What follows is a table of 7 crystals that contain sulfur. The onset of strong absorption and extinction coefficient at 589 nm in it were calculated at the r2SCAN (shifted to the HSE06 gap) level with VASP. Only the mean atomic mass is not a result of the calculations, since it is just the formula weight divided by the number of atoms.

```
crystal            mean atomic mass (u)  onset of absorption above 10 per μm (eV)  extinction coefficient at 589 nm
Cu2GeS3 (Cc)                         49                                      1.78                             0.912
In4Cu4SeS7 (Imm2)                    64                                      2.44                             0.299
ZnCu2GeS4 (I-4)                      49                                      2.66                             0.129
AlCuS2 (Pmn2_1)                      39                                      3.32                             0.072
CaAgAuSiS4 (C2)                      63                                      3.55                             0.001
Ba3As2S8 (P-3m1)                     63                                      3.97                             0.000
CuCSN (P6_3mc)                       30                                      4.20                             0.000
```

In this set, CuCSN has the highest onset of strong absorption, 4.20 eV, and Cu2GeS3 the lowest, 1.78 eV. Looking down the columns, crystals with a higher extinction coefficient at 589 nm usually show a lower onset of strong absorption.